**Comparison of point defects in crystals that contain titanium by outward shift of the neighbours and maximum shift of a host atom**

We calculated the outward shift of the neighbours and maximum shift of a host atom of 8 point defects in crystals that contain titanium with PBEsol in VASP 6.6.1 and list the results below.

| crystal | crystal structure | defect | mean outward shift of neighbours (Å) | max. shift of a host atom (Å) |
|---|---|---|---|---|
| HfTiO4 | Pc | Ti-on-Hf antisite, cell of 24 atoms | -0.046 | 0.149 |
| Ti3TaSi4 | Pmmm | Si-on-Ta antisite, cell of 32 atoms | -0.011 | 0.192 |
| LiTiS2 | P-3m1 | Li-on-Ti antisite, cell of 36 atoms | 0.031 | 0.077 |
| ZrTiNbN3 | Imm2 | Nb-on-Zr antisite, cell of 30 atoms | -0.009 | 0.066 |
| TiSi2 | Cmcm | Ti vacancy, cell of 29 atoms | -0.093 | 0.173 |
| BaSrTi2O6 | I4mm | O vacancy (site 1 of 2), cell of 29 atoms | 0.098 | 0.195 |
| Ba2HfTiO6 | Fm-3m | Ba vacancy, cell of 29 atoms | 0.042 | 0.087 |
| TiSi4C5 | R3m | C vacancy (site 4 of 5), cell of 39 atoms | -0.085 | 0.092 |

The maximum shift of a host atom ranges from 0.066 Å for the Nb-on-Zr antisite in ZrTiNbN3 to 0.195 Å for the O vacancy in BaSrTi2O6. Across the table, the maximum shift of a host atom varies without evident dependence on the outward shift of the neighbours.